This table gives calculated values of the formation energy and minimum direct gap for 9 crystals of space group P-3m1 that contain sulfur. All calculations were carried out with rev-vdW-DF2 in VASP.

\begin{tabular}{lrr}
\hline
crystal & formation energy (eV/atom) & minimum direct gap (eV) \\
\hline
GeAs4Te6S & -0.05 & 0.37 \\
GeBi4Te6S & -0.24 & 0.38 \\
SiSn3Se4S4 & -0.38 & 0.48 \\
PtSn2Se2S4 & -0.42 & 1.08 \\
Mg2In2Te2S3 & -0.86 & 1.26 \\
Mg2Ga2Te2S3 & -0.95 & 1.77 \\
Mg2Al2Te2S3 & -1.08 & 2.64 \\
Hf2PtSe2S4 & -1.18 & 1.30 \\
Zr2HfS6 & -1.72 & 1.44 \\
\hline
\end{tabular}

As the formation energy becomes higher, the minimum direct gap mostly becomes smaller, with some exceptions. Compare Mg2Ga2Te2S3 with Hf2PtSe2S4: Mg2Ga2Te2S3 has the higher formation energy (-0.95 eV/atom against -1.18 eV/atom) but the larger minimum direct gap (1.77 eV against 1.30 eV). The same is true of Mg2Al2Te2S3 and Zr2HfS6. With a formation energy of -1.08 eV/atom, Mg2Al2Te2S3 sits above Zr2HfS6 at -1.72 eV/atom, yet the minimum direct gap of Mg2Al2Te2S3 (2.64 eV) is larger than that of Zr2HfS6 (1.44 eV). Mg2Al2Te2S3 has the largest minimum direct gap in the table, at 2.64 eV, whereas the smallest minimum direct gap belongs to GeAs4Te6S, at 0.37 eV. Some of the crystals considered here are hypothetical, and calculations of this sort do not reveal which of them could be made.